This table covers 15 point defects in crystals that contain aluminium. For each one it gives the maximum shift of a host atom and defect formation energy. We calculated these with PET-OMAD-S, using UPET 0.3.1.

```
crystal,crystal structure,defect,max. shift of a host atom (Å),defect formation energy (eV)
Al5W,P6_322,"Al-on-W antisite, cell of 36 atoms",0.067,0.91
MgAl2Cu,Cmcm,"Mg vacancy, cell of 31 atoms",0.068,1.34
Be4AlCu,Imm2,"Be vacancy (12-fold site), −4.5% biaxial strain in the (110) plane, cell of 35 atoms",0.070,0.27
AlTc2,I4/mmm,"Tc vacancy, cell of 26 atoms",0.073,2.48
AlGaIn2P4,P3m1,"Al interstitial, cell of 33 atoms",0.091,1.63
Al5CuWMo,P4/mmm,"Cu-on-Mo antisite, cell of 32 atoms",0.092,0.78
Al5Mo,P6_322,"H interstitial, cell of 37 atoms",0.101,0.49
Al3Cu2,Immm,"Cu vacancy, cell of 34 atoms",0.110,0.52
NbAl6W,P4/mmm,"Nb vacancy, cell of 31 atoms",0.130,2.47
YAl8Cu4,I4/mmm,"Al vacancy (10-fold site), cell of 25 atoms",0.194,0.68
AlInO3,R32,"H interstitial, cell of 41 atoms",0.203,0.84
AlGa2BAs4,P3m1,"B-on-Ga antisite (site 1 of 2), cell of 32 atoms",0.294,1.19
ScAlN2,P3m1,"Al interstitial, cell of 37 atoms",0.421,3.99
AlBSbP,Pmm2,"B-on-P antisite, cell of 32 atoms",0.423,0.47
Al,fcc,"Al interstitial, cell of 28 atoms",1.118,3.89
```

The highest defect formation energy belongs to the Al interstitial in ScAlN2, with 3.99 eV. The lowest defect formation energy belongs to the Be vacancy in Be4AlCu, with 0.27 eV. We see no clear link between the maximum shift of a host atom and the defect formation energy here. We split the table into two groups. The 5 crystals that contain copper have a mean defect formation energy of 0.72 eV. The others average 1.84 eV. Each defect is neutral. Its energy is for atoms taken from or given to the pure elements.